**Calculated maximum zone-centre phonon frequency without LO shift, effective electron mass, lattice parameter a and minimum optical phonon frequency of crystals of space group P6_3/mmc**

Below are 6 crystals of space group P6_3/mmc, each with its maximum zone-centre phonon frequency without LO shift, effective electron mass, lattice parameter a and minimum optical phonon frequency as calculated with LDA in the unnamed plane-wave code.

| crystal | max. phonon at Γ, no LO shift (cm⁻¹) | electron mass (mₑ) | a (Å) | min. optical phonon at Γ (cm⁻¹) |
|---|---|---|---|---|
| LiInO2 | 927.2 | 0.325 | 3.2535 | −129.28 |
| ScInO3 | 654.6 | 0.348 | 3.3951 | 70.49 |
| Zr2SN2 | 642.4 | 0.422 | 3.5713 | 76.76 |
| WSe2 | 310.1 | 0.432 | 3.2500 | 24.73 |
| LiScO2 | 946.6 | 0.587 | 3.1479 | −141.89 |
| ScAlO3 | 801.6 | 1.297 | 3.1899 | 136.15 |

- Crystals with a larger lattice parameter a mostly have a smaller effective electron mass.
- Counter to this tendency, the effective electron mass of Zr2SN2 (0.422 mₑ) is larger than that of LiInO2 (0.325 mₑ), even though the lattice parameter a of Zr2SN2 is larger (3.5713 Å vs 3.2535 Å).
- The 3 crystals that contain scandium have a mean effective electron mass of 0.744 mₑ, the others a mean of 0.393 mₑ.
- ScAlO3 has the largest effective electron mass in the table, at 1.297 mₑ, and LiInO2 the smallest, at 0.325 mₑ.

We report imaginary phonon frequencies as negative numbers in the table. A structure with one or more of them is not stable in this form.